# Computed mean nearest-neighbour distance, density and formation energy for crystals of space group P-6m2

The following table presents calculated values of the mean nearest-neighbour distance, density and formation energy for 11 crystals of space group P-6m2. The calculations were performed in SIESTA with LDA. Whether each of these crystals can actually be prepared is not determined by calculations of this type, and several exist only on paper.

```
crystal     mean nearest-neighbour distance (Å)  density (g/cm³)  formation energy (eV/atom)
Zr3Hf                                    3.0956             8.72                       0.004
NbBi2SbBr2                               2.9951             8.69                      −0.222
K2ZnPbAs2                                2.9455             4.76                      −0.197
TaMo3Te8                                 2.7323             8.34                      −0.229
In2TeSe                                  2.7260             5.78                      −0.385
ScIn2Sb2As                               2.6870             5.09                      −0.204
GaInTe2                                  2.6597             5.89                      −0.290
Mn3Pt2Re3                                2.5335            17.78                      −0.181
Al2SbF                                   2.5084             4.29                      −0.684
Sc2GaInS6                                2.4729             3.65                      −1.284
NbVS4                                    2.3917             4.38                      −1.239
```

The density and the formation energy tend to increase together: crystals with a higher density mostly show a higher formation energy. TaMo3Te8 departs from this tendency: its density is higher than that of K2ZnPbAs2 (8.34 g/cm³ against 4.76 g/cm³), yet its formation energy is lower (−0.229 eV/atom against −0.197 eV/atom). The formation energy ranges from −1.284 eV/atom for Sc2GaInS6 to 0.004 eV/atom for Zr3Hf.